### Computed static permittivity and Debye temperature for a set of crystals that contain oxygen

The table below lists the static permittivity and Debye temperature of 10 crystals that contain oxygen, calculated with r2SCAN in the unnamed plane-wave code.

```
crystal,structure,static relative permittivity,elastic Debye temperature (K)
NaNbO3,R3c,39.3,493.6
HfO2,Pca2_1,21.6,500.3
TaInO4,P2/c,17.0,442.3
Sr4GeSnO8,C2/m,16.5,502.2
ThGeO4,I4_1/amd,13.7,387.4
LiCoO2,R-3m,13.2,740.2
SnO2,rutile,11.2,546.1
SrBiSbO6,P312,9.8,353.3
SnO2,I4_1/amd,8.9,421.8
SiGeN2O,P2_1,6.5,654.4
```

The Debye temperature ranges from 353.3 K for SrBiSbO6 to 740.2 K for LiCoO2. A comparison of the Debye temperature with the static permittivity reveals no clear trend for the crystals listed.

Some of the crystals considered here exist only on paper, and calculations of this type cannot show whether all of them can be made.